### Densities of states near the Fermi level for a set of crystals that contain molybdenum

Calculations with PBEsol in FLEUR MaX-R8.1 were carried out for 9 crystals that contain molybdenum. The table gives the resulting densities of states near the Fermi level. Structural relaxation was carried out separately, with PBE, before the present calculations. Unlike the other columns, the mean atomic mass is not obtained from the calculations but from the composition.

```
crystal             mean atomic mass (u)  DOS within 0.2 eV of the Fermi level (states/eV per atom)
TiMoN2 (P6_3/mmc)                   43.0                                                       0.60
NbAl6Mo (P-6m2)                     43.8                                                       0.64
FeMo3N4 (P2/m)                      50.0                                                       0.60
NbMoN2 (P-3m1)                      54.2                                                       0.40
CrNi6Mo (Pmm2)                      62.5                                                       1.07
HfMo3N4 (P2/m)                      65.3                                                       0.45
Ta2Nb2MoC5 (R-3m)                   70.4                                                       0.40
La2MoSbSe2 (P-4m2)                 108.9                                                       0.84
WMo (P4/mmm)                       139.9                                                       0.55
```

Taking the 3 crystals that contain niobium as a group gives a mean density of states near the Fermi level of 0.48 states/eV per atom, compared with 0.69 states/eV per atom for the rest of the table. The table does not suggest any clear connection between the mean atomic mass and the density of states near the Fermi level.